We calculate the median optical transition energy and reflectance at 589 nm of 12 crystals of three elements with r2SCAN (shifted to the HSE06 gap), using VASP, and collect the results below. The formula alone sets the mean atomic mass, so this column is not a calculated result.

| crystal | mean atomic mass (u) | median optical transition energy (eV) | reflectance at 589 nm (%) |
|---|---|---|---|
| Pb3Te2Se (I4/mmm) | 159.3 | 2.6 | 58.94 |
| In6FeOs (Pmn2_1) | 116.9 | 3.4 | 44.11 |
| LuYN2 (P-3m1) | 73.0 | 5.4 | 29.37 |
| AlGa7C6 (Pm) | 41.9 | 5.9 | 27.69 |
| CuInS2 (P-4m2) | 60.6 | 6.0 | 22.63 |
| Al3Ga5C6 (Pm) | 35.8 | 6.2 | 25.61 |
| AgGaS2 (I-42d) | 60.4 | 7.0 | 19.48 |
| AlCuS2 (R3m) | 38.7 | 7.1 | 20.10 |
| SnPbO3 (cubic perovskite) | 74.8 | 7.7 | 15.21 |
| AlCuS2 (I-42d) | 38.7 | 7.9 | 17.73 |
| Bi2TeO6 (Cmce) | 71.3 | 8.3 | 15.48 |
| Al7InN8 (P-3m1) | 26.0 | 10.3 | 14.61 |

Pb3Te2Se has the highest reflectance at 589 nm in the table, at 58.94 %, and Al7InN8 the lowest, at 14.61 %. Crystals with a higher reflectance at 589 nm mostly have a lower median optical transition energy. Compare Al3Ga5C6 and CuInS2. The reflectance at 589 nm of Al3Ga5C6 is higher, 25.61 % against 22.63 %, yet its median optical transition energy of 6.2 eV is higher than the 6.0 eV of CuInS2.